### Calculated values of minimum direct gaps for crystals that contain potassium

The table lists the minimum direct gaps of 14 crystals that contain potassium, which we calculate with PBE0 in Quantum ESPRESSO. These calculations start from structures that we relax beforehand with PBEsol. The formula alone gives the mean atomic mass, so this column is not a calculated result.

| crystal | structure | minimum direct gap (eV) | mean atomic mass (u) |
|---|---|---|---|
| KBa2BrO6 | Fm-3m | 4.087 | 49 |
| KCdF3 | cubic perovskite | 7.627 | 42 |
| RbK5Cl6 | C2/m | 7.222 | 41 |
| KNbO3 | Amm2 | 4.906 | 36 |
| KBr | CsCl type | 6.239 | 60 |
| RbK5Br6 | C2/m | 6.382 | 63 |
| KLiH2S2 | P-4m2 | 4.943 | 19 |
| KNO2 | Imm2 | 5.325 | 21 |
| KF | rock salt | 9.136 | 29 |
| K2HBrO | P2_1/m | 5.954 | 35 |
| KLaO2 | R-3m | 5.954 | 53 |
| RbK5I6 | C2/m | 5.671 | 87 |
| KYO2 | R-3m | 6.633 | 40 |
| KScO2 | R-3m | 6.659 | 29 |

Sorting by minimum direct gap leaves the mean atomic mass without a clear pattern. Down the group, the minimum direct gap drops step by step: KScO2 6.659 eV, KYO2 6.633 eV, KLaO2 5.954 eV.